Crystals that contain antimony: effective electron mass, band gap and effective hole mass

Using GPAW 26.7.0 at the WC level, we obtain the effective electron mass, band gap and effective hole mass for 7 crystals that contain antimony. The table below summarizes them. We take the crystal structures from relaxations carried out beforehand with PBEsol. The calculations do not produce the mean atomic mass. We obtain it from the formula.

```
crystal              electron mass (mₑ)  mean atomic mass (u)  band gap (eV)  hole mass (mₑ)
Al2GaSb3 (P3m1)                    0.05                    81          0.485           0.104
Al2InSb2As (Cm)                    0.06                    81          0.529           0.121
Ba2InSbTe5 (Cmc2_1)                0.15                   128          0.542           0.381
Al2BSbP2 (P3m1)                    0.35                    41          0.728           0.273
Al2GaSb2As (Cm)                    0.18                    74          0.759           0.141
B4Sb2AsP (I-42m)                   0.29                    49          0.705           0.236
Ba2InSbS5 (Cmc2_1)                 0.27                    75          1.044           0.700
```

The effective hole mass spans a range from 0.104 mₑ for Al2GaSb3 to 0.700 mₑ for Ba2InSbS5. Crystals with a larger band gap mostly have a larger effective hole mass as well.

Al2GaSb2As and Ba2InSbTe5 depart from the trend. With a band gap of 0.759 eV, Al2GaSb2As exceeds Ba2InSbTe5 (0.542 eV), yet the effective hole mass of Al2GaSb2As, 0.141 mₑ, is smaller than that of Ba2InSbTe5, 0.381 mₑ. Averaged over the 4 crystals that contain aluminium, the effective hole mass is 0.160 mₑ. For the rest of the table it is 0.439 mₑ.

WC usually underestimates band gaps compared with measurement.